The following entries cover 10 crystals that contain phosphorus. Their volume per atom and estimated Vickers hardness are calculated values, obtained with PET-OMat-S in UPET. Such calculations leave open whether each of these crystals can be made, and some of them exist only on paper.

\begin{tabular}{lrr}
\hline
crystal & volume per atom (Å³) & estimated Vickers hardness (GPa) \\
\hline
AlIn4Sb2P3 (R3m) & 29.0 & 3.58 \\
In4As3P (P3m1) & 28.9 & 3.96 \\
Al3SbAsP (Cm) & 24.7 & 5.61 \\
Ga5Sb2P3 (R3m) & 24.4 & 5.07 \\
AlIn3B2Sb3P3 (P31m) & 24.1 & 3.12 \\
Al3Ga2In3As2P6 (P1) & 23.5 & 5.69 \\
Ga2InP3 (P6\_3mc) & 22.7 & 5.97 \\
AlGaInP3 (Cm) & 22.6 & 6.15 \\
InBP2 (R3m) & 18.3 & 6.66 \\
Al3Ga2In3P3N5 (Cm) & 16.1 & 8.17 \\
\hline
\end{tabular}

In this table the largest volume per atom belongs to AlIn4Sb2P3 (29.0 Å³) and the smallest to Al3Ga2In3P3N5 (16.1 Å³). On the whole, the estimated Vickers hardness is lower where the volume per atom is larger. The tendency does not hold for In4As3P and AlIn3B2Sb3P3. With a volume per atom of 28.9 Å³, In4As3P exceeds AlIn3B2Sb3P3 (24.1 Å³), while its estimated Vickers hardness of 3.96 GPa is higher than the 3.12 GPa of AlIn3B2Sb3P3. Averaged over the 4 crystals that contain antimony, the volume per atom is 25.6 Å³. The remaining crystals average 22.0 Å³.